**Results for crystals of the CsCl type: elastic constant C11, lattice parameter a and maximum zone-centre phonon frequency without LO shift**

For 7 crystals of the CsCl type we calculated elastic constant C11, lattice parameter a and maximum zone-centre phonon frequency without LO shift with revPBE, using SIESTA, and collected the results in the table.

```
crystal  C11 (GPa)  a (Å)  max. phonon at Γ, no LO shift (cm⁻¹)
TaNb        255.74   3.33                                   188
HfRu        365.87   3.26                                   160
TiRu        402.77   3.10                                   219
GaRu        265.79   3.05                                   194
AlRu        305.27   3.01                                   309
RuSi        460.68   2.95                                   214
AlNi        192.76   2.91                                   279
```

Sorting the crystals by maximum zone-centre phonon frequency without LO shift leaves the elastic constants C11 without a clear trend. Of all entries, RuSi has the highest elastic constant C11 (460.68 GPa) and AlNi the lowest elastic constant C11 (192.76 GPa).